**Calculated elastic constant C33, elastic constant C13, band gap and elastic constant C11 for crystals that contain cadmium**

The table gives elastic constant C33, elastic constant C13, band gap and elastic constant C11 for 8 crystals that contain cadmium, calculated with r2SCAN in the unnamed code.

```json
[
  {"crystal": "CdWN2", "structure": "P6_3/mmc", "C33 (GPa)": 304.4, "C13 (GPa)": 107.03, "band gap (eV)": 0.00, "C11 (GPa)": 482},
  {"crystal": "Mn3CdGe2", "structure": "P6/mmm", "C33 (GPa)": 153.7, "C13 (GPa)": 49.10, "band gap (eV)": 0.00, "C11 (GPa)": 111},
  {"crystal": "YCd4AsO4", "structure": "P4/mmm", "C33 (GPa)": 142.1, "C13 (GPa)": 54.39, "band gap (eV)": 0.26, "C11 (GPa)": 163},
  {"crystal": "MgCdSe2", "structure": "P-3m1", "C33 (GPa)": 136.1, "C13 (GPa)": 39.18, "band gap (eV)": 1.21, "C11 (GPa)": 105},
  {"crystal": "BaCd2P2", "structure": "P-3m1", "C33 (GPa)": 99.7, "C13 (GPa)": 31.70, "band gap (eV)": 1.12, "C11 (GPa)": 108},
  {"crystal": "LaCd2Ge2", "structure": "P-3m1", "C33 (GPa)": 96.0, "C13 (GPa)": 44.03, "band gap (eV)": 0.00, "C11 (GPa)": 107},
  {"crystal": "Zn2CdTe3", "structure": "P6_3mc", "C33 (GPa)": 92.2, "C13 (GPa)": 26.57, "band gap (eV)": 1.37, "C11 (GPa)": 72},
  {"crystal": "CaCdGeP2", "structure": "P6_3mc", "C33 (GPa)": 91.2, "C13 (GPa)": 34.77, "band gap (eV)": 0.19, "C11 (GPa)": 103}
]
```

The band gap averages 0.06 eV among the 3 crystals that contain germanium and 0.79 eV among the rest. As a rule, though not in every case, the crystals with a higher elastic constant C13 have a smaller band gap. The tendency fails for YCd4AsO4 and LaCd2Ge2: elastic constant C13 54.39 GPa against 44.03 GPa, band gap 0.26 eV against 0.00 eV. The crystal with the higher elastic constant C13, YCd4AsO4, has the larger band gap.